Point defects in crystals that contain silicon, with defect formation energy, density of states near the Fermi level and maximum shift of a host atom

Listed: defect formation energy, density of states near the Fermi level and maximum shift of a host atom of 11 point defects in crystals that contain silicon, computed with PBE in the unnamed code.

| crystal | crystal structure | defect | defect formation energy (eV) | DOS within 0.4 eV of the Fermi level (states/eV per atom) | max. shift of a host atom (Å) |
|---|---|---|---|---|---|
| ZrPt3Si4 | Pm | Pt-on-Si antisite (site 4 of 4), cell of 32 atoms | 0.05 | 0.436 | 0.41 |
| TiCoPd3Si10 | R3m | Si vacancy (site 5 of 10), cell of 44 atoms | 2.00 | 0.422 | 0.20 |
| Co4NiSi10 | C2/m | Si vacancy (site 3 of 5), cell of 44 atoms | 2.06 | 0.329 | 0.14 |
| SiGe4Sn3 | P3m1 | Ge vacancy (site 2 of 4), cell of 31 atoms | 1.39 | 0.234 | 0.60 |
| NiPdSi2 | Pmc2_1 | Pd-on-Ni antisite, cell of 32 atoms | 0.10 | 0.285 | 0.11 |
| GdPdRuSi2 | I-4m2 | Si-on-Pd antisite, cell of 25 atoms | 1.85 | 0.567 | 0.05 |
| Ni3W2Si | P6_3/mmc | Ni vacancy, cell of 35 atoms | 1.80 | 0.959 | 0.12 |
| LuTiSi | P4/nmm | Si-on-Ti antisite, cell of 24 atoms | 0.09 | 0.856 | 0.17 |
| Si4Ge3Sn | P3m1 | Si vacancy (next to 4 Si), cell of 31 atoms | 2.95 | 0.152 | 0.43 |
| ScNbSi2 | Pmc2_1 | Si vacancy (next to 3 Nb, 4 Sc and 2 Si), cell of 31 atoms | 2.49 | 0.475 | 0.15 |
| TiNbSiGe | Cm | Ti vacancy, cell of 31 atoms | 2.10 | 0.521 | 0.13 |

At 2.95 eV, the defect formation energy of the Si vacancy in Si4Ge3Sn is the highest in the table. The lowest is that of the Pt-on-Si antisite in ZrPt3Si4, at 0.05 eV. Knowing the density of states near the Fermi level of a crystal here says little about its defect formation energy.